The table below lists the Young's modulus and elastic constant C44 of 11 crystals that contain tin. All values were calculated with SevenNet-l3i5 in SevenNet.

```
crystal            structure  Young's modulus (GPa)  C44 (GPa)
CuAu2Sn3                R-3c                     46         19
BaSrTiSnO6            P4/mmm                    235         93
Ti2SnPb3O9              P4mm                     54          4
V6InSn                  Pm-3                     92         30
ZrSnO3                   R3m                    107         31
MgZnGeSnO6                R3                    151         37
GaRu6Sn                P-6m2                     46         11
SnO2                  P3_221                     18          7
RbSnF3      cubic perovskite                     45         11
Ru4GeSn3                  R3                    101         28
CdSnO3                   R32                    116         43
```

Looking at the Young's modulus column, the largest value is 235 GPa for BaSrTiSnO6 and the smallest is 18 GPa for SnO2. The Young's modulus and the elastic constant C44 tend to go together in this table: a higher Young's modulus usually comes with a higher elastic constant C44. The trend does not hold for Ti2SnPb3O9 and RbSnF3. The Young's modulus is 54 GPa for Ti2SnPb3O9 and 45 GPa for RbSnF3, while the elastic constant C44 is 4 GPa and 11 GPa respectively, so the elastic constant C44 of Ti2SnPb3O9 is lower.